Crystals of space group Amm2: density, Young's modulus and longitudinal speed of sound

For 9 crystals of space group Amm2 we calculated the density, Young's modulus and longitudinal speed of sound with PET-OMat-S in UPET, and the results are gathered in the table below. While the other values are calculated, the mean atomic mass is read off from the composition given by the formula.

| crystal | mean atomic mass (u) | density (g/cm³) | Young's modulus (GPa) | longitudinal speed of sound (km/s) |
|---|---|---|---|---|
| Sc2ZrHf5N2 | 110.16 | 9.814 | 160 | 4.45 |
| Y2Re4SiGeC2 | 104.74 | 10.864 | 191 | 5.19 |
| In4SbAs3 | 100.73 | 5.332 | 57 | 3.73 |
| HfTa6NbSi8 | 98.86 | 10.058 | 159 | 4.94 |
| Sc2Zr4GaTe2 | 86.64 | 6.567 | 126 | 4.95 |
| Zr3Ta2CN4 | 70.36 | 9.768 | 336 | 6.59 |
| MnCd3S4 | 65.05 | 4.315 | 44 | 4.19 |
| Hf3NbO8 | 63.03 | 9.384 | 172 | 5.22 |
| Mg6SnAs | 42.43 | 3.131 | 31 | 4.09 |

- Crystals with a higher Young's modulus mostly have a higher longitudinal speed of sound as well, although the trend is not strict.
- Sc2ZrHf5N2 and Sc2Zr4GaTe2 break the pattern: Sc2ZrHf5N2 has the higher Young's modulus of the two (160 GPa versus 126 GPa), and still its longitudinal speed of sound (4.45 km/s) is lower than that of Sc2Zr4GaTe2 (4.95 km/s).
- The 3 crystals that contain zirconium have a mean Young's modulus of 207 GPa, while the others average 109 GPa.
- Looking at the Young's modulus, the values span from 31 GPa for Mg6SnAs to 336 GPa for Zr3Ta2CN4.